For 17 point defects in crystals that contain arsenic, the change in volume per atom and distance to the site's neighbours were calculated with MACE-MPA-0 using MACE 0.3.16. The results are given in the table below.

| crystal | crystal structure | defect | change in volume (%) | mean distance to neighbours (Å) |
|---|---|---|---|---|
| Ga2InAs3 | Cm | Pb-doped, +0.8% biaxial strain in the (10-10) plane, cell of 24 atoms | 2.4 | 2.728 |
| BAs | wurtzite | P-doped, cell of 36 atoms | −0.9 | 2.025 |
| K3Ag3As2 | R-3m | Si-doped, cell of 32 atoms | 0.2 | 2.512 |
| Al5AsP4 | R3m | 20% Ge | 1.6 | 2.447 |
| Al2InAsP2 | P3m1 | Ge-doped, cell of 24 atoms | 1.6 | 2.470 |
| Ga2In3As2P3 | R3m | Sn-doped, cell of 30 atoms | 0.0 | 2.613 |
| GaAs | wurtzite | Be-doped, cell of 36 atoms | −1.1 | 2.317 |
| Ga4AsP3 | R3m | Ge-doped, cell of 32 atoms | 0.8 | 2.409 |
| In2CdSnAs4 | I-42m | Bi-doped, cell of 32 atoms | 1.3 | 2.795 |
| Nb4AsP3 | Pmm2 | 6.25% Zr, −2% biaxial strain in the (001) plane | 0.7 | 2.593 |
| Sn4As3P | Pm-3m | Te-doped, cell of 32 atoms | 2.7 | 3.053 |
| AlGaAsN | P3m1 | C-doped, cell of 36 atoms | −0.2 | 2.009 |
| Al3As2P | P3m1 | Ge-doped, cell of 24 atoms | −0.5 | 2.458 |
| Ga3AlAs4 | P3m1 | Sn-doped, cell of 32 atoms | 0.9 | 2.633 |
| Al7As5P2 | R3m | 14.3% Ge | 1.4 | 2.510 |
| LiFeAs | P4/nmm | 12.5% Ga | 0.6 | 2.725 |
| Ga3SbAsP | Imm2 | 6.67% Pb | 2.5 | 2.798 |

Of the crystals in the table, Te-doped Sn4As3P had the largest distance to the site's neighbours (3.053 Å) and C-doped AlGaAsN the smallest distance to the site's neighbours (2.009 Å). A tendency was seen for the distance to the site's neighbours to be larger in crystals with a larger change in volume per atom.

The trend was broken by Al5AsP4 with 20% Ge and LiFeAs with 12.5% Ga: although the change in volume per atom was larger for Al5AsP4 with 20% Ge (1.6 %) than for LiFeAs with 12.5% Ga (0.6 %), the distance to the site's neighbours of Al5AsP4 with 20% Ge was smaller, at 2.447 Å against 2.725 Å. A further exception was found for Ge-doped Al2InAsP2 and Sn-doped Ga2In3As2P3. Although the change in volume per atom of Ge-doped Al2InAsP2 was larger (1.6 % vs. 0.0 %), its distance to the site's neighbours of 2.470 Å was smaller than the 2.613 Å of Sn-doped Ga2In3As2P3.